Results for crystals of space group Pm that contain phosphorus: mean nearest-neighbour distance and band gap

All values in the table come from r2SCAN calculations in the unnamed plane-wave code, and they cover the mean nearest-neighbour distance and band gap of 17 crystals of space group Pm that contain phosphorus.

| crystal | mean nearest-neighbour distance (Å) | band gap (eV) |
|---|---|---|
| Li6AsPO8 | 1.7378 | 5.578 |
| In6SbAs3P2 | 2.6162 | 0.000 |
| In4SbAsP2 | 2.6048 | 0.000 |
| Ta2NbPO10 | 1.7633 | 2.144 |
| Al4SbAsP2 | 2.4219 | 0.920 |
| Ga6SbAs2P3 | 2.3986 | 0.778 |
| Ga4SbAsP2 | 2.4080 | 0.326 |
| ZrAsPS6 | 2.1361 | 1.625 |
| GaIn2BP4 | 2.2276 | 0.481 |
| GaB3Sb2AsP | 2.1501 | 0.000 |
| GaIn3P4 | 2.4614 | 1.068 |
| AlGaSbP | 2.4701 | 0.684 |
| Zr2AsP3S12 | 2.1085 | 1.698 |
| Ga4In4As7P | 2.4934 | 0.433 |
| Al3GaP4 | 2.3670 | 1.960 |
| Ca3Ag2AuSb2P | 2.8271 | 0.000 |
| AlGa2InP4 | 2.3851 | 1.597 |

On the whole, the band gap falls as the mean nearest-neighbour distance rises in this table. GaIn3P4 doesn't follow this. Its mean nearest-neighbour distance is larger than that of GaB3Sb2AsP (2.4614 Å against 2.1501 Å), yet its band gap, 1.068 eV, is larger than the 0.000 eV of GaB3Sb2AsP. Although Li6AsPO8 and Ta2NbPO10 are nearly matched in mean nearest-neighbour distance (1.7378 Å and 1.7633 Å), their band gap is quite different, 5.578 eV for Li6AsPO8 and 2.144 eV for Ta2NbPO10.